Results for hydrogen-doped crystals that contain oxygen: change in volume per atom and maximum gap near the Fermi level

The following values of change in volume per atom and maximum gap near the Fermi level were obtained from r2SCAN calculations in VASP for 14 hydrogen-doped crystals that contain oxygen.

| crystal | crystal structure | defect | change in volume (%) | max. gap near the Fermi level (eV) |
|---|---|---|---|---|
| SrTiO3 | cubic perovskite | H-doped, cell of 40 atoms | 0.2 | 2.426 |
| SrO | rock salt | H-doped, cell of 32 atoms | 0.3 | 3.717 |
| Ba5Ta4O15 | P-3m1 | H-doped, cell of 24 atoms | 0.3 | 3.106 |
| ZnO | zinc blende | H-doped, cell of 32 atoms | 0.5 | 1.726 |
| Si3Bi2O9 | P6_3/m | H-doped, cell of 28 atoms | 1.0 | 3.332 |
| CrBO3 | R-3c | H-doped, cell of 40 atoms | 1.1 | 1.236 |
| In2Ge2O7 | C2/m | H-doped, cell of 33 atoms | 1.2 | 2.899 |
| Mg2ZnO3 | I4/mmm | H-doped, cell of 30 atoms | 1.5 | 3.845 |
| SrSiO3 | P-1 | H-doped, cell of 30 atoms | 2.1 | 5.178 |
| MgZn2O3 | P3m1 | H-doped, cell of 24 atoms | 2.1 | 1.999 |
| MgZnO2 | C2/m | H-doped, cell of 36 atoms | 2.2 | 2.927 |
| GeO2 | Pbcn | H-doped, cell of 24 atoms | 2.4 | 2.686 |
| GeSn3O8 | Immm | H-doped, cell of 24 atoms | 2.4 | 1.983 |
| SiO2 | I-42d | H-doped, cell of 24 atoms | 6.4 | 3.536 |

The largest change in volume per atom in the table belongs to H-doped SiO2, at 6.4 %, and the smallest to H-doped SrTiO3, at 0.2 %. Knowing the change in volume per atom of a crystal in this table gives no clear indication of its maximum gap near the Fermi level. Among the crystals listed, 3 contain silicon. Their mean change in volume per atom is 3.2 %, compared with 1.3 % for the rest.